# Band gaps, calculated for crystals of three elements

The table gives band gaps for 13 crystals of three elements, calculated with GLLB-SC in GPAW 26.7.0. Structures come from an earlier relaxation with PBE. The mean atomic mass is not a calculated result but follows from the formula.

| crystal | structure | band gap (eV) | mean atomic mass (u) |
|---|---|---|---|
| BeSO4 | I-4 | 11.312 | 18 |
| HfSiO4 | I4_1/a | 8.012 | 45 |
| ZrHfO4 | Cmmm | 6.593 | 56 |
| MgSiN2 | I-42d | 6.477 | 20 |
| LiIO3 | P6_3 | 5.850 | 36 |
| HfTiO4 | Pmmm | 3.799 | 48 |
| Ga3AlN4 | Pmc2_1 | 3.632 | 37 |
| CsSnF3 | cubic perovskite | 3.590 | 62 |
| Sc2InN3 | C2/m | 2.570 | 41 |
| Zn2SeS | P6_3mc | 2.448 | 60 |
| MgSnAs2 | I-42d | 1.159 | 73 |
| Pb3Se2S | Immm | 1.132 | 135 |
| GaInSe2 | I222 | 0.598 | 86 |

Band gap and mean atomic mass tend to move in opposite directions in this table. An exception is ZrHfO4. Its band gap, 6.593 eV, is larger than that of Ga3AlN4, 3.632 eV, but its mean atomic mass, 56 u, is higher than the 37 u of Ga3AlN4.

Mean band gap: 7.113 eV for the 5 crystals that contain oxygen, 2.701 eV for the others. Of all entries, BeSO4 has the largest band gap (11.312 eV) and GaInSe2 the smallest (0.598 eV).